## Crystals of four elements: minimum optical phonon frequency, elastic constant C12, entropy at 298 K and Grüneisen parameter

Here are 7 crystals of four elements. Their minimum optical phonon frequency, elastic constant C12, entropy at 298 K and Grüneisen parameter were calculated with PBEsol in VASP 6.6.1.

| crystal | structure | min. optical phonon at Γ (cm⁻¹) | C12 (GPa) | entropy at 298 K (J/(K·mol of atoms)) | Grüneisen parameter at 300 K |
|---|---|---|---|---|---|
| BaAgTeF | P4/nmm | 34.4 | 29.2 | 43.5 | 1.7 |
| CaZnSbF | P4/nmm | 44.7 | 22.4 | 36.1 | 1.6 |
| LuBi2BrO4 | P4/mmm | 58.6 | 97.3 | 28.7 | 1.4 |
| AlBPN | R3m | 194.3 | 79.9 | 10.8 | 0.7 |
| In4SbAs2P | R3m | 29.2 | 38.5 | 38.8 | 0.6 |
| AlGa2InAs4 | I-42m | 65.0 | 48.8 | 33.5 | 0.6 |
| AlGa2InP4 | P-42m | 77.2 | 59.3 | 26.8 | 0.6 |

Crystals with a higher entropy at 298 K mostly have a lower elastic constant C12. Compare BaAgTeF and CaZnSbF: the entropy at 298 K of BaAgTeF is higher (43.5 J/(K·mol of atoms) against 36.1 J/(K·mol of atoms)), while its elastic constant C12 is higher (29.2 GPa against 22.4 GPa). LuBi2BrO4 tops the table in elastic constant C12 with 97.3 GPa, while CaZnSbF sits at the bottom with 22.4 GPa.